Calculated work function, surface energy and band gap of films that contain tin

With PBE in ABINIT 10.8.3, the work function, surface energy and band gap were calculated for 6 films that contain tin, and the table collects the results.

| crystal | crystal structure | film | work function (eV) | surface energy (J/m²) | band gap (eV) |
|---|---|---|---|---|---|
| ScTaPd2Sn2(11-20) | R3m | 6.7 Å | 4.29 | 1.6 | 0.0 |
| SnSiO4(100) | C2 | 5.0 Å | 7.14 | 1.2 | 0.0 |
| PtSn4(001) | Ccce | 9.8 Å | 4.34 | 0.6 | 0.0 |
| AgSn2(111) | fluorite | 3.9 Å | 4.18 | 0.4 | 0.0 |
| In4Sn(010) | C2/m | 7.1 Å | 3.98 | 0.3 | 0.0 |
| Ba2Sn(010) | Pnma | 5.7 Å | 1.98 | 0.3 | 0.0 |

Although the work function of ScTaPd2Sn2(11-20) (4.29 eV) is close to that of PtSn4(001) (4.34 eV), their surface energy differs clearly: 1.6 J/m² against 0.6 J/m². The work function and the surface energy tend to increase together across the table. A counterexample is SnSiO4(100), whose work function of 7.14 eV is larger than the 4.29 eV of ScTaPd2Sn2(11-20), while its surface energy, 1.2 J/m², is lower than the 1.6 J/m² found for ScTaPd2Sn2(11-20).